Using UPET 0.3.1 with PET-MAD-S 1.6+D3(BJ), we calculated the Debye temperature, minimum optical phonon frequency and shear modulus of 10 crystals of three elements. The results are tabulated here.

```
crystal            elastic Debye temperature (K)  min. optical phonon at Γ (cm⁻¹)  shear modulus (GPa)
Cs2HgTe2 (Pbam)                             90.2                               22                    5
ScInN2 (I4_1/amd)                          627.9                              152                  124
In2CS (P3m1)                               291.5                               71                   32
Hg2TeS (P3m1)                              140.5                               21                   13
ZnMoN2 (P6_3/mmc)                          638.4                               78                  136
AgPO3 (Fd-3m)                              618.0                              -77                  101
NaHgSb (P6_3/mmc)                          158.9                              -54                   14
Ga3In2P5 (C2)                              362.4                               90                   42
Si3Ge3N8 (R3)                              805.2                              176                  133
In5As3P2 (R3m)                             245.5                               32                   26
```

The highest Debye temperature in the table belongs to Si3Ge3N8 (805.2 K), the lowest to Cs2HgTe2 (90.2 K). Crystals with a higher Debye temperature tend to have a higher shear modulus as well.

For Si3Ge3N8 and ZnMoN2, the trend is reversed: 805.2 K against 638.4 K in Debye temperature, but 133 GPa against 136 GPa in shear modulus, so the shear modulus of Si3Ge3N8 is lower. A mean Debye temperature of 690.5 K is found for the 3 crystals that contain nitrogen. The remaining crystals average 272.4 K. Any negative frequency in this table represents an imaginary phonon mode. Such modes indicate that the structure is unstable in its present form.